A table of electron affinity and ionisation energy for single layers

Below are the electron affinity and ionisation energy of 17 single layers. None of these numbers comes from experiment. They were all calculated in CP2K at the LDA level.

| crystal | electron affinity (eV) | ionisation energy (eV) |
|---|---|---|
| SnF4 | 7.020 | 11.13 |
| BiSbBr2O2 | 5.471 | 7.19 |
| ZrS2 | 5.592 | 6.55 |
| Sc2Se3 | 5.149 | 6.34 |
| TiSe2 | 5.763 | 6.17 |
| Al3Se2S | 4.033 | 6.01 |
| Bi2Te3 | 4.558 | 5.55 |
| Bi2Te2Se | 4.675 | 5.53 |
| InSbTe2Se | 5.041 | 5.52 |
| B4PN3 | 2.760 | 5.51 |
| ScSbTe2Se | 4.497 | 5.39 |
| PbSb2Te4 | 4.487 | 5.28 |
| Sb4Se5S | 4.455 | 5.28 |
| GaGeTe | 4.081 | 5.14 |
| Sb | 3.877 | 5.08 |
| BSb | 4.343 | 4.66 |
| Ge6TeS5 | 3.540 | 4.38 |

A rough rule holds in this set. A larger electron affinity tends to come with a higher ionisation energy. Treat it as a tendency only. Not every pair follows the trend. For ScSbTe2Se the electron affinity is 4.497 eV and the ionisation energy is 5.39 eV. For Al3Se2S they are 4.033 eV and 6.01 eV. So ScSbTe2Se has the larger electron affinity, but its ionisation energy is lower.

A further case is BSb versus B4PN3. BSb has the larger electron affinity, 4.343 eV compared with 2.760 eV. Even so, its ionisation energy is lower. It comes to 4.66 eV, while B4PN3 has 5.51 eV. In this set, SnF4 has the highest ionisation energy: 11.13 eV. Ge6TeS5 lies at the other end, with 4.38 eV.